Crystals of space group Immm: density, band gap and volume per atom

Listed: density, band gap and volume per atom of 7 crystals of space group Immm, computed with PW91 in SIESTA 5.4.2.

| crystal | density (g/cm³) | band gap (eV) | volume per atom (Å³) |
|---|---|---|---|
| CoNi4Si10 | 4.73 | 0.000 | 13.450 |
| Co2IrSi6 | 6.34 | 0.000 | 13.927 |
| Co2PdSi6 | 5.14 | 0.000 | 14.111 |
| Li4AgCl5 | 2.84 | 2.976 | 18.280 |
| Na4AgCl5 | 2.76 | 2.793 | 22.711 |
| K4AgCl5 | 2.50 | 3.004 | 29.291 |
| Rb4AgCl5 | 3.19 | 2.881 | 32.679 |

Going down a group in the series Li4AgCl5 2.976 eV, Na4AgCl5 2.793 eV, K4AgCl5 3.004 eV, Rb4AgCl5 2.881 eV, the band gap does not change in one direction only. Where the band gap is larger, the density is usually lower. The trend is not followed by Li4AgCl5 and Na4AgCl5. The band gap of Li4AgCl5 is larger (2.976 eV, against 2.793 eV for Na4AgCl5), while the density of Li4AgCl5, at 2.84 g/cm³, is higher than the 2.76 g/cm³ of Na4AgCl5. The mean band gap is 2.913 eV for the 4 crystals that contain chlorine and 0.000 eV for all others.